### Elastic constant C13, elastic constant C33, bulk modulus and mean nearest-neighbour distance for a set of crystals that contain ruthenium

This table holds 8 crystals that contain ruthenium. For each one it gives the elastic constant C13, elastic constant C33, bulk modulus and mean nearest-neighbour distance, as calculated with PET-OMAD-S in UPET.

```
crystal       structure  C13 (GPa)  C33 (GPa)  bulk modulus (GPa)  mean nearest-neighbour distance (Å)
Al4CuRu            I422       50.2     169.71                  98                                2.532
AlCuRu             I4mm      166.8     225.83                 183                                2.532
Al7Cu3Ir2Ru2       P4mm      127.5     236.40                 168                                2.545
LaYRu6B4         P6/mmm      140.9     352.19                 217                                2.309
NbAl2Ru3          P-3m1      143.7     366.98                 218                                2.600
LaRu3B2          P6/mmm      133.7     371.55                 212                                2.323
Ru3Mo2             P3m1      182.8     497.58                 287                                2.670
Ru6WMo            P-6m2      185.5     571.07                 304                                2.672
```

The elastic constant C33 and the bulk modulus tend to rise together. A higher elastic constant C33 usually comes with a higher bulk modulus. AlCuRu and Al7Cu3Ir2Ru2 are a counterexample. With 236.40 GPa against 225.83 GPa, Al7Cu3Ir2Ru2 has the higher elastic constant C33. But its bulk modulus is lower: 168 GPa, against 183 GPa for AlCuRu. Of all crystals here, Ru6WMo has the highest bulk modulus. Its value is 304 GPa. The lowest bulk modulus belongs to Al4CuRu, with 98 GPa.